Each row is one of 9 films that contain tantalum. The columns give the work function, surface energy and mean nearest-neighbour distance. These were calculated in Quantum ESPRESSO 7.5 with LDA.

| crystal | crystal structure | film | work function (eV) | surface energy (J/m²) | mean nearest-neighbour distance (Å) |
|---|---|---|---|---|---|
| TaAs(100) | I4_1md | 5.1 Å | 4.924 | 2.74 | 2.540 |
| Ta2Si(101) | I4/mcm | 5.8 Å | 4.182 | 2.96 | 2.538 |
| TaAl2Ni(100) | I-4m2 | 3.8 Å | 4.208 | 1.96 | 2.490 |
| TaNbC2(11-20) | R-3m | 4.7 Å | 4.396 | 3.85 | 2.149 |
| Ta2VC3(001) | Immm | 18.3 Å | 4.364 | 4.03 | 2.120 |
| Ta5VC6(100) | C2/m | 13.2 Å | 3.947 | 1.72 | 2.119 |
| TaNbN2(11-20) | P-6m2 | 7.3 Å | 4.488 | 3.52 | 2.116 |
| HfTaN2(11-20) | P-6m2 | 9.0 Å | 4.340 | 2.96 | 2.114 |
| TaRuO4(100) | Cmmm | 9.6 Å | 4.842 | 1.68 | 1.932 |

The largest value of the mean nearest-neighbour distance is 2.540 Å, for TaAs(100). The smallest is 1.932 Å, for TaRuO4(100). There is no clear link between the mean nearest-neighbour distance and the surface energy here.